## Computed minimum direct gaps of selected crystals that contain magnesium

The table lists the minimum direct gaps of 10 crystals that contain magnesium, calculated with rev-vdW-DF2 in VASP 6.6.1. The crystal structures had been relaxed beforehand with PBEsol. Mean atomic masses were determined from the formulae and are not outputs of the calculations.

| crystal | structure | minimum direct gap (eV) | mean atomic mass (u) |
|---|---|---|---|
| MgPt3O6 | Cmmm | 0.36 | 70.6 |
| MgPbO3 | R3c | 1.08 | 55.9 |
| NaMgAs | P4/nmm | 1.04 | 40.7 |
| MgZn6O7 | R3m | 0.91 | 37.8 |
| MgZn3O4 | P4/mmm | 2.64 | 35.6 |
| MgZnO2 | R-3m | 3.03 | 30.4 |
| MgZnO2 | P3m1 | 1.65 | 30.4 |
| NaMgVO4 | Cmcm | 3.62 | 23.2 |
| Mg2VBO6 | R3 | 3.02 | 20.6 |
| MgSiO3 | R-3 | 6.17 | 20.1 |

A higher mean atomic mass mostly goes with a smaller minimum direct gap. One departure from this is found for MgPbO3 compared with MgZn6O7. The mean atomic mass is higher for MgPbO3 (55.9 u against 37.8 u), but the minimum direct gap is larger (1.08 eV against 0.91 eV). For MgSiO3, a minimum direct gap of 6.17 eV is obtained, the largest in the table. The smallest, 0.36 eV, is obtained for MgPt3O6.